Volume per atom and density of crystals of three elements

Using SevenNet with SevenNet-l3i5+D3(BJ), we obtained the volume per atom and density of 9 crystals of three elements, listed below. Unlike the other columns, the mean atomic mass follows from the composition.

\begin{tabular}{lrrrr}
\hline
crystal & structure & volume per atom (Å³) & density (g/cm³) & mean atomic mass (u) \\
\hline
LiHF2 & R-3m & 8.6 & 2.2 & 11 \\
SnSiO4 & F222 & 17.3 & 3.4 & 35 \\
Li2BiF5 & I4/m & 15.2 & 4.3 & 40 \\
Sn4SeS7 & Pm & 23.4 & 4.6 & 65 \\
GaAlN2 & Pmn2\_1 & 10.9 & 4.7 & 31 \\
In4Se3S & R3m & 28.9 & 5.2 & 91 \\
LiCdN & P2\_1/c & 13.4 & 5.5 & 44 \\
Ba2PbO4 & I4/mmm & 18.1 & 7.2 & 78 \\
Bi2TeI & R-3m & 36.7 & 7.6 & 168 \\
\hline
\end{tabular}

Crystals with a higher mean atomic mass tend to have a higher density as well. The trend does not hold for Li2BiF5 and GaAlN2. Although Li2BiF5 has the higher mean atomic mass (40 u versus 31 u), its density of 4.3 g/cm³ is lower than the 4.7 g/cm³ of GaAlN2. What makes Li2BiF5 less dense than GaAlN2, even with heavier atoms, is the volume per atom, 15.2 Å³ compared with 10.9 Å³.